Below are the formation energy and Debye temperature of 16 crystals of space group R-3m. All values come from PET-OMat-S calculations run in UPET.

```
crystal	formation energy (eV/atom)	elastic Debye temperature (K)
V2PN	-0.84	540.2
Al3Rh	-0.41	443.5
K2Pb3Bi	-0.24	111.0
Nb2Mo3	-0.09	374.7
Ti4VC5	-0.80	891.0
Hf2Nb3N5	-1.30	458.4
Zn2CrAl3S8	-0.96	443.2
BaAlAg2	-0.26	185.6
Al4Te3	-0.11	263.9
Sn2TeSe	-0.37	185.7
BeSnSe2	-0.27	194.8
TiTaSi2	-0.28	293.9
LaNdBi2	-0.99	169.9
CoCu3	0.07	378.0
Al3Co	-0.17	486.5
LiScTe2	-1.18	236.1
```

In this set, the formation energy does not follow the Debye temperature in any clear way. Al3Rh and Zn2CrAl3S8 have nearly the same Debye temperature (443.5 K and 443.2 K) but clearly different formation energy (-0.41 eV/atom and -0.96 eV/atom). Of the crystals in the table, CoCu3 has the highest formation energy, at 0.07 eV/atom, and Hf2Nb3N5 has the lowest formation energy, at -1.30 eV/atom.